### Calculated change in volume per atom and distance to the site's neighbours of point defects in crystals that contain nitrogen

For each of the 10 point defects in crystals that contain nitrogen below, the change in volume per atom and distance to the site's neighbours were calculated with PET-OMat-S, using UPET 0.3.1.

```json
[
  {"crystal": "La2Si3N4O3", "crystal structure": "P-42_1m", "defect": "8.33% B", "change in volume (%)": -1.2, "mean distance to neighbours (Å)": 1.630},
  {"crystal": "Zr3HfN4", "crystal structure": "Cmmm", "defect": "12.5% P", "change in volume (%)": 6.8, "mean distance to neighbours (Å)": 2.470},
  {"crystal": "MoN", "crystal structure": "P6_3mc", "defect": "4.17% S", "change in volume (%)": 1.9, "mean distance to neighbours (Å)": 2.328},
  {"crystal": "Ta4CN2", "crystal structure": "I4/mmm", "defect": "10% O", "change in volume (%)": 0.3, "mean distance to neighbours (Å)": 2.284},
  {"crystal": "Al3AsPN", "crystal structure": "Imm2", "defect": "Ge-doped, cell of 30 atoms", "change in volume (%)": 0.1, "mean distance to neighbours (Å)": 2.369},
  {"crystal": "HfTiN2", "crystal structure": "Pmmn", "defect": "Pb-doped, cell of 32 atoms", "change in volume (%)": 4.1, "mean distance to neighbours (Å)": 2.413},
  {"crystal": "YSc3InN5", "crystal structure": "I4mm", "defect": "Ba-doped, cell of 50 atoms", "change in volume (%)": 3.1, "mean distance to neighbours (Å)": 2.587},
  {"crystal": "MgSiN2", "crystal structure": "Pna2_1", "defect": "6.25% Sb", "change in volume (%)": 1.3, "mean distance to neighbours (Å)": 2.294},
  {"crystal": "AlGa2N3", "crystal structure": "Imm2", "defect": "Si-doped, cell of 30 atoms", "change in volume (%)": -1.7, "mean distance to neighbours (Å)": 1.796},
  {"crystal": "InN", "crystal structure": "wurtzite", "defect": "5.56% C", "change in volume (%)": 0.4, "mean distance to neighbours (Å)": 2.171}
]
```

Ba-doped YSc3InN5 has the largest distance to the site's neighbours in the table, at 2.587 Å, while La2Si3N4O3 with 8.33% B has the smallest, at 1.630 Å. Crystals with a larger change in volume per atom generally have a larger distance to the site's neighbours as well, though not without exception. MgSiN2 with 6.25% Sb does not follow this pattern: its change in volume per atom is larger than that of Ge-doped Al3AsPN (1.3 % against 0.1 %), yet its distance to the site's neighbours is smaller (2.294 Å against 2.369 Å).